**Results for films that contain molybdenum: density of states near the Fermi level and maximum atomic spin moment**

We look at 14 films that contain molybdenum in this table. The density of states near the Fermi level and maximum atomic spin moment were calculated with PBEsol, using the unnamed code.

\begin{tabular}{lrrrr}
\hline
crystal & crystal structure & film & DOS within 0.2 eV of the Fermi level (states/eV per atom) & max. spin moment of an atom (μB) \\
\hline
FeCoMoB4(001) & – & 12 Å, Fe at the surface & 0.4 & 1.45 \\
VWMo3C5(010) & – & 14 Å, V at the surface & 0.4 & 0.49 \\
GaMo4Se8(001) & F-43m & 10.1 Å & 0.4 & 0.12 \\
MnCoMoB4(001) & – & 12 Å, Mn at the surface & 0.4 & 0.93 \\
Cr2Mo5B14(11-20) & – & 11 Å, Cr at the surface & 0.5 & 1.78 \\
Mo3Se2O4(111) & – & 8 Å, Se at the surface & 0.5 & 1.22 \\
Zr2MoN3(10-10) & – & 8 Å, Mo at the surface & 0.6 & 0.30 \\
TaFe2MoSi4(001) & – & 9 Å, Ta at the surface & 0.7 & 0.90 \\
Ta10CoRuMo8(110) & – & 9 Å, Ru at the surface & 0.8 & 0.70 \\
RaMo2(110) & – & 11 Å, Mo at the surface & 0.9 & 4.10 \\
Ta5CoMo4(110) & P4/mmm & 6.8 Å & 1.1 & 0.94 \\
Fe3Co5Mo2(110) & – & 10 Å, Mo at the surface & 1.1 & 2.71 \\
Co2NiMo2(110) & I4/mmm & 3.7 Å & 1.2 & 1.45 \\
Ti3Ni2Mo5(010) & – & 12 Å, Ni at the surface & 1.3 & 0.00 \\
\hline
\end{tabular}

The maximum atomic spin moment spans a range from 0.00 μB for Ti3Ni2Mo5(010) to 4.10 μB for RaMo2(110). There is no clear link between the density of states near the Fermi level and the maximum atomic spin moment here.